### Formation energy and density of crystals of space group P4mm

We run PBEsol calculations in VASP 6.6.1 on 13 crystals of space group P4mm and collect their formation energy and density in the table below. The formula alone fixes the mean atomic mass, so that column needs no calculation.

| crystal | formation energy (eV/atom) | mean atomic mass (u) | density (g/cm³) |
|---|---|---|---|
| CdFeIrPb | 0.5030 | 142 | 13.7 |
| AgSn | 0.0187 | 113 | 8.9 |
| PtRuSiGe | -0.3867 | 99 | 11.5 |
| NiCuPtMo9 | 0.0628 | 98 | 11.3 |
| Fe3Ag3Sb2 | 0.1351 | 92 | 9.5 |
| Sr2Au2SeSF2 | -1.9195 | 90 | 8.0 |
| Ni3PdPt2Si6 | -0.5644 | 70 | 9.0 |
| YHfCu2Si4 | -0.5082 | 63 | 6.5 |
| Al2NiCu | -0.3336 | 44 | 5.8 |
| CoNi2RuSi8 | -0.4841 | 42 | 5.2 |
| YSc4GaN6 | -1.6634 | 35 | 5.0 |
| SrMgTi2O6 | -3.0534 | 30 | 4.2 |
| CrSeO6 | -0.7898 | 28 | 3.5 |

If we scan the density column, CdFeIrPb comes out on top and CrSeO6 ends up at the bottom. The table shows a clear tendency. Crystals whose density is higher mostly have a mean atomic mass that is higher too. NiCuPtMo9 breaks this: its density is 11.3 g/cm³ against 8.9 g/cm³ for AgSn, so it has the higher density, yet its mean atomic mass of 98 u is lower than the 113 u of AgSn. Why is AgSn less dense than NiCuPtMo9 when its atoms are heavier? It comes down to room. The volume per atom of AgSn is 21.2 Å³, while that of NiCuPtMo9 is 14.5 Å³, and density is mass over volume per atom. The 3 crystals that contain platinum have a mean density of 10.6 g/cm³, and the others have one of 7.0 g/cm³.